# Crystals of space group Fm-3m: calculated maximum atomic spin moment and mean nearest-neighbour distance

Below, 13 crystals of space group Fm-3m are listed together with their maximum atomic spin moment and mean nearest-neighbour distance, which were obtained from PBEsol calculations in SIESTA 5.4.2.

| crystal | max. spin moment of an atom (μB) | mean nearest-neighbour distance (Å) |
|---|---|---|
| HfCoF6 | 2.705 | 1.991 |
| HfVF6 | 2.671 | 1.998 |
| In2Co6CN | 0.663 | 2.057 |
| Sr2FeRuO6 | 3.162 | 2.092 |
| Sr2ZnReO6 | 0.572 | 2.101 |
| Sr2TiRuO6 | 1.237 | 2.107 |
| Ba2ZnReO6 | 0.505 | 2.131 |
| Ba2ScRuO6 | 1.492 | 2.153 |
| Ba2TaRuO6 | 0.704 | 2.168 |
| Ba2TaFeO6 | 3.951 | 2.173 |
| Cs2TlNiF6 | 0.965 | 2.228 |
| Cs2TlFeF6 | 4.156 | 2.277 |
| K2MoCl6 | 1.566 | 2.603 |

For Cs2TlFeF6 a maximum atomic spin moment of 4.156 μB was obtained, the largest in the set, and for Ba2ZnReO6 one of 0.505 μB, the smallest. The mean nearest-neighbour distance does not follow the maximum atomic spin moment in any clear way here.